Computed minimum direct gaps for crystals of space group R3m that contain bromine

Using HSE06@PBE in GPAW 26.7.0, we calculated the minimum direct gaps of 12 crystals of space group R3m that contain bromine, and the results are listed below. The structures used here had been relaxed beforehand with a different method, r2SCAN. The mean atomic mass is not a calculated result. It follows directly from the formula.

```
crystal,minimum direct gap (eV),mean atomic mass (u)
Y2ZnP2Br2,0.9,66.4
Y2CdP2Br2,1.2,73.1
Cs2SnI3Br3,1.4,111.7
KSe3Br,2.2,71.2
CsAlBr2Cl2,3.0,65.1
KS3Br,3.0,43.0
Cs2HfI3Br3,3.6,118.3
Rb2IBrO6,4.6,47.4
KBrO3,5.0,33.4
CsYBr2Cl2,5.6,75.4
RbYBr2Cl2,5.7,67.5
CsLuBr2Cl2,5.9,89.8
```

Knowing the mean atomic mass of a crystal in this set tells you little about its minimum direct gap. A similar mean atomic mass does not guarantee a similar minimum direct gap. For Y2ZnP2Br2 the values are 66.4 u and 0.9 eV, for RbYBr2Cl2 they are 67.5 u and 5.7 eV.

Calculations of this kind say nothing about whether all these crystals can be made. Some of them exist only as predictions.